For 10 crystals of space group Pmmm, I calculated the minimum optical phonon frequency, mean nearest-neighbour distance and transverse speed of sound with EAM in LAMMPS 22 Jul 2025, and the results are in the table below.

| crystal | min. optical phonon at Γ (cm⁻¹) | mean nearest-neighbour distance (Å) | transverse speed of sound (km/s) |
|---|---|---|---|
| Fe3Co3Ni2 | 144.54 | 2.509 | 2.459 |
| CoNiCu2 | 123.47 | 2.514 | 2.764 |
| FeNiPdPt | 117.48 | 2.603 | 1.972 |
| FeCoAuPd | 108.36 | 2.662 | 2.024 |
| Fe2CoAg | 102.58 | 2.551 | 2.136 |
| Fe3Ni8Pt | 88.21 | 2.493 | 2.527 |
| CuPd3 | 88.07 | 2.684 | 2.080 |
| Ni2PdPt | 82.27 | 2.594 | 2.029 |
| PdPt3 | 74.41 | 2.753 | 1.826 |
| Fe5Ni4Pt | 27.44 | 2.497 | 2.190 |

In terms of transverse speed of sound, the range runs from 1.826 km/s for PdPt3 up to 2.764 km/s for CoNiCu2. Crystals with a larger mean nearest-neighbour distance mostly have a lower transverse speed of sound, though not in every case. CoNiCu2 doesn't follow this. Its mean nearest-neighbour distance is larger than that of Fe5Ni4Pt (2.514 Å against 2.497 Å), yet its transverse speed of sound, 2.764 km/s, is higher than the 2.190 km/s of Fe5Ni4Pt. The same goes for CuPd3 compared with FeNiPdPt. Its mean nearest-neighbour distance is larger, 2.684 Å versus 2.603 Å, but its transverse speed of sound, at 2.080 km/s, is higher than the 1.972 km/s of FeNiPdPt. The 5 crystals that contain palladium have a mean transverse speed of sound of 1.986 km/s, and the others one of 2.415 km/s.